Computed maximum shift of a host atom, defect formation energy and outward shift of the neighbours for a set of point defects in crystals that contain zirconium

For 14 point defects in crystals that contain zirconium, the maximum shift of a host atom, defect formation energy and outward shift of the neighbours were calculated with PET-MAD-S 1.6 in UPET, and the table gathers the results.

```
crystal     crystal structure                                               defect  max. shift of a host atom (Å)  defect formation energy (eV)  mean outward shift of neighbours (Å)
ZrTiN                    Cmmm                         Zr vacancy, cell of 23 atoms                           0.10                           3.9                                  0.08
ZrSi                     Cmcm                  Zr-on-Si antisite, cell of 28 atoms                           0.17                           1.8                                  0.09
Zr2Hf2CN3                Imm2            N vacancy (site 1 of 3), cell of 31 atoms                           0.05                           3.5                                  0.03
Zr2Hf2C3                  R3m            C vacancy (site 3 of 3), cell of 27 atoms                           0.20                           1.9                                  0.09
Zr3N2                    R-3c                         Zr vacancy, cell of 29 atoms                           0.25                           1.4                                  0.16
ZrTa4C5                  R-3m    Zr-on-Ta antisite (site 2 of 2), cell of 40 atoms                           0.07                          -0.6                                  0.06
Zr2Hf2C3N                 R3m  C vacancy (next to 3 Hf and 3 Zr), cell of 31 atoms                           0.08                           1.8                                  0.08
Zr3HfTiN5                 R3m            N vacancy (site 1 of 5), cell of 39 atoms                           0.03                           3.2                                  0.01
Zr4Hf2CN5                P3m1           Zr vacancy (site 4 of 4), cell of 35 atoms                           0.10                           2.7                                  0.09
Zr2TaGe2               P4/mbm                  Ge-on-Zr antisite, cell of 40 atoms                           0.08                           3.4                                  0.03
ZrAl3                  I4/mmm           Al vacancy (site 1 of 3), cell of 39 atoms                           0.05                           1.5                                 -0.02
ZrN                 NiAs type                         Zr vacancy, cell of 35 atoms                           0.13                           0.5                                  0.12
ZrNbC2                   R-3m                         Zr vacancy, cell of 27 atoms                           0.10                           6.6                                  0.05
ZrTa2Nb3N6                 Cm    Zr-on-Ta antisite (site 1 of 2), cell of 36 atoms                           0.06                          -1.3                                  0.05
```

Where the maximum shift of a host atom is larger, the outward shift of the neighbours is usually larger too. The rule does not hold for every pair. The Zr vacancy in ZrNbC2 has a larger maximum shift of a host atom than the C vacancy in Zr2Hf2C3N (0.10 Å against 0.08 Å), yet a smaller outward shift of the neighbours (0.05 Å against 0.08 Å). Across the table, outward shifts of the neighbours run from -0.02 Å for the Al vacancy in ZrAl3 to 0.16 Å for the Zr vacancy in Zr3N2. The defects are neutral, and their energies refer to atoms exchanged with the pure elements.